Computed densities of states near the Fermi level for crystals of two elements

Using SCAN as implemented in GPAW 26.7.0, we computed the densities of states near the Fermi level of 11 crystals of two elements. The table below summarizes these values. The calculations start from structures that had already been relaxed with PBE. The mean atomic mass listed here is fixed by the formula and is therefore not an outcome of the calculations.

\begin{tabular}{lrr}
\hline
crystal & DOS within 0.2 eV of the Fermi level (states/eV per atom) & mean atomic mass (u) \\
\hline
Ti2O (CdI2 type) & 0.340 & 37 \\
LuAu (CsCl type) & 0.446 & 186 \\
ScAl2 (cubic Laves) & 0.556 & 33 \\
PtGe (Pnma) & 0.235 & 134 \\
WN (WC type) & 0.510 & 99 \\
Ba2Bi (I4/mmm) & 0.480 & 161 \\
Ti2Nb (P-3m1) & 1.221 & 63 \\
CuBr2 (P2\_1/c) & 0.580 & 74 \\
MgIn3 (Cu3Au type) & 0.356 & 92 \\
CaAl2 (cubic Laves) & 0.429 & 31 \\
Ge7Sn (R3) & 0.225 & 78 \\
\hline
\end{tabular}

The density of states near the Fermi level ranges from 0.225 states/eV per atom for Ge7Sn up to 1.221 states/eV per atom for Ti2Nb. No clear connection between the density of states near the Fermi level and the mean atomic mass emerges from these values.